For 13 crystals of space group R3m I ran PBE calculations in the unnamed code to get the volume per atom, elastic constant C33 and elastic constant C13. The values are in the table.

| crystal | volume per atom (Å³) | C33 (GPa) | C13 (GPa) |
|---|---|---|---|
| V2MnCoAs2 | 14.1 | 298 | 123 |
| ZnAlTlO4 | 12.2 | 244 | 114 |
| TiZnCO | 12.9 | 67 | 55 |
| Al4P3N | 18.2 | 206 | 51 |
| Si4PbC5 | 12.0 | 448 | 51 |
| Al2Ga3AsP4 | 21.4 | 156 | 35 |
| Al4GaAs4P | 23.0 | 140 | 33 |
| MnCdTe2 | 34.0 | 58 | 25 |
| Al2Ga2Sb3As | 28.5 | 100 | 25 |
| GaInSbP | 28.1 | 105 | 25 |
| Ge4SeS7 | 20.7 | 106 | 23 |
| K4ZnSbAs | 40.7 | 35 | 6 |
| CaZnAsI | 31.5 | 3 | 0 |

Crystals with a larger volume per atom mostly have a lower elastic constant C13, though not in every case. V2MnCoAs2 and Si4PbC5 do not fit the trend: volume per atom 14.1 Å³ against 12.0 Å³, yet elastic constant C13 123 GPa against 51 GPa, so the elastic constant C13 of V2MnCoAs2 is higher. Taking only the 3 crystals that contain antimony, I get a mean volume per atom of 32.4 Å³. The others give 20.0 Å³.